This table covers 18 crystals of space group C2/m that contain germanium. For each, the mean nearest-neighbour distance and band gap were computed with PBEsol. Quantum ESPRESSO 7.5 was used.

| crystal | mean nearest-neighbour distance (Å) | band gap (eV) |
|---|---|---|
| Pt3Ge | 2.49 | 0.000 |
| TaWSi2Ge2 | 2.68 | 0.000 |
| Pd4SiGe | 2.45 | 0.000 |
| Ti2SiGe | 2.59 | 0.000 |
| Mg2Zn2SiGeS8 | 2.35 | 0.000 |
| W3Si4Ge2 | 2.60 | 0.000 |
| Si3Ge | 2.36 | 0.428 |
| SiGe3Sn2N8 | 1.95 | 0.943 |
| Ge3SnO8 | 1.90 | 1.224 |
| Zn2GeSnO6 | 1.91 | 1.540 |
| Zr3GeO8 | 1.98 | 2.241 |
| Mg2TiGeO6 | 1.95 | 2.282 |
| Na2MgGeO4 | 2.05 | 2.791 |
| SiGeO4 | 1.81 | 2.955 |
| Al2Ga2GeO8 | 1.84 | 2.989 |
| NaLiMgGeO4 | 1.99 | 3.100 |
| Ge2OF5 | 1.84 | 3.320 |
| Y2Ge2O7 | 1.84 | 4.042 |

When the crystals are compared, a larger band gap is usually matched by a smaller mean nearest-neighbour distance. Against this tendency, the mean nearest-neighbour distance of NaLiMgGeO4 (1.99 Å) is larger than that of Ge3SnO8 (1.90 Å), although NaLiMgGeO4 has a larger band gap (3.100 eV against 1.224 eV). Of all entries, the mean nearest-neighbour distance of TaWSi2Ge2 is largest (2.68 Å). That of SiGeO4 is smallest (1.81 Å).